# Mean nearest-neighbour distance and density of crystals of space group Pnma that contain oxygen

The table below lists the mean nearest-neighbour distance and density of 8 crystals of space group Pnma that contain oxygen, calculated with PET-OMAD-S in UPET 0.3.1. The mean atomic mass follows from the formula alone and is not computed.

```
crystal   mean nearest-neighbour distance (Å)  mean atomic mass (u)  density (g/cm³)
CaCO3                                   1.501                  20.0              2.7
TiSO5                                   1.563                  22.8              2.8
MgCO3                                   1.446                  16.9              2.9
SrCO3                                   1.529                  29.5              3.5
BaCO3                                   1.560                  39.5              4.0
LiNbGeO5                                1.800                  31.6              4.3
Ti2O3                                   2.031                  28.7              5.4
LaInO3                                  2.216                  60.3              7.1
```

As a rule, though not without exception, a crystal with a higher density also has a larger mean nearest-neighbour distance. Compare SrCO3 and TiSO5: the density is 3.5 g/cm³ for SrCO3 and 2.8 g/cm³ for TiSO5, so SrCO3 has the higher density. Its mean nearest-neighbour distance, however, is smaller: 1.529 Å against 1.563 Å.